For 9 crystals that contain zinc, we calculated the net spin moments per atom with WC in SIESTA, and the results are listed in the table. The structures used here had already been relaxed with another method, PBEsol. The mean atomic mass in the table is not a calculated result. It follows directly from the chemical formula.

```
crystal	mean atomic mass (u)	net moment per atom (μB)
ZnCoTe2 (P-4m2)	94.88	0.00
ZnFeTe2 (P-4m2)	94.11	0.00
MnZnTe2 (P-4m2)	93.88	0.00
CaZn5CdCo5 (P3m1)	64.50	0.52
MnZnGe (P4/nmm)	64.32	0.64
MnZn4 (Im-3m)	63.29	0.00
CaZn5CdFe5 (P3m1)	63.22	0.92
Zn2Cu5O7 (C2/m)	40.03	0.01
MnZnO2 (P-6m2)	38.08	1.23
```

Here mean atomic mass and net spin moment per atom tend to go in opposite directions: where the mean atomic mass is higher, the net spin moment per atom is mostly smaller. A counterexample is CaZn5CdCo5, which has a higher mean atomic mass than MnZn4 (64.50 u against 63.29 u) and still a net spin moment per atom that is larger (0.52 μB against 0.00 μB). MnZnGe and Zn2Cu5O7 likewise do not follow the tendency. With 64.32 u, MnZnGe has the higher mean atomic mass (compared with 40.03 u for Zn2Cu5O7), but the net spin moment per atom of MnZnGe is larger, 0.64 μB as opposed to 0.01 μB. With 64.50 u and 63.29 u, CaZn5CdCo5 and MnZn4 are almost equal in mean atomic mass, yet the net spin moment per atom is 0.52 μB for CaZn5CdCo5 and 0.00 μB for MnZn4.